**A look at the density and bulk modulus of crystals that contain cadmium**

Using VASP and PBE+D3(BJ), I worked out the density and bulk modulus of 14 crystals that contain cadmium. The results are gathered in the table.

```
crystal     structure  density (g/cm³)  bulk modulus (GPa)
Mg2CdCl6         C2/m             2.99               22.24
Cd2AsBr           R3m             5.11               29.07
CdSe         wurtzite             5.54               50.27
NaCdP          P6_3mc             3.79               32.38
CdSe        NiAs type             6.91               68.06
MgCdCl4          P2/m             3.26               22.22
CdH2O2             Cm             4.81               63.99
CdH2O2          P-3m1             4.85               48.86
MgCdCl4          C2/m             3.27               22.08
Cd2AsCl          P3m1             4.77               31.38
CdO       zinc blende             6.37               97.88
ZnCdNCl          P3m1             4.73               45.65
MgCd2Cl6        P-31m             3.55               21.48
Mg3CdO4         P-43m             4.00              115.84
```

The highest bulk modulus in the table belongs to Mg3CdO4, at 115.84 GPa, and the lowest to MgCd2Cl6, at 21.48 GPa. I see a general tendency for the density to be higher when the bulk modulus is higher. It is a tendency, not a law. The tendency does not hold for Mg3CdO4 compared with Cd2AsBr. Although the bulk modulus of Mg3CdO4 is higher (115.84 GPa against 29.07 GPa), its density, 4.00 g/cm³, is lower than the 5.11 g/cm³ of Cd2AsBr. Averaging the bulk modulus gives 81.64 GPa for the 4 crystals that contain oxygen and 34.48 GPa for all the others.